Crystals of space group I4/mmm compared by volume per atom and density

Below are 16 crystals of space group I4/mmm. The volume per atom and density shown for them are PBE results from the unnamed code. The mean atomic mass needs no calculation of this kind. You can read it off the formula.

| crystal | volume per atom (Å³) | density (g/cm³) | mean atomic mass (u) |
|---|---|---|---|
| LaLu2N3 | 21.2 | 6.92 | 88.5 |
| Ta2N | 13.2 | 15.79 | 125.3 |
| LaAl2N3 | 13.0 | 5.02 | 39.1 |
| MgH4 | 6.2 | 1.53 | 5.7 |
| Al3Au | 16.7 | 6.91 | 69.5 |
| BeCd3S2 | 26.7 | 4.26 | 68.4 |
| AuAs3 | 19.7 | 8.91 | 105.4 |
| Mg3Hf | 22.2 | 4.70 | 62.9 |
| Pb4Te3Se | 34.2 | 7.83 | 161.3 |
| Hf3H4 | 11.0 | 11.62 | 77.1 |
| ZrAl2N3 | 10.1 | 5.13 | 31.2 |
| SbI2 | 34.9 | 5.95 | 125.2 |
| In2TeH2 | 20.0 | 5.96 | 71.9 |
| AlH7 | 6.2 | 1.15 | 4.3 |
| KTaSe2 | 34.9 | 4.50 | 94.5 |
| Rb4O | 68.1 | 1.75 | 71.6 |

Ta2N has the highest density here, 15.79 g/cm³. AlH7 has the lowest, 1.15 g/cm³. The density and the mean atomic mass tend to move together. A higher density usually comes with a higher mean atomic mass. There can be exceptions. Not every pair follows this. For Al3Au, the density is 6.91 g/cm³, above the 4.50 g/cm³ of KTaSe2. But the mean atomic mass of Al3Au is 69.5 u, which is lower than the 94.5 u of KTaSe2. Density is mean atomic mass over volume per atom. KTaSe2 has the heavier atoms. But its volume per atom is 34.9 Å³, against 16.7 Å³ for Al3Au. That difference is big enough to make KTaSe2 less dense than Al3Au.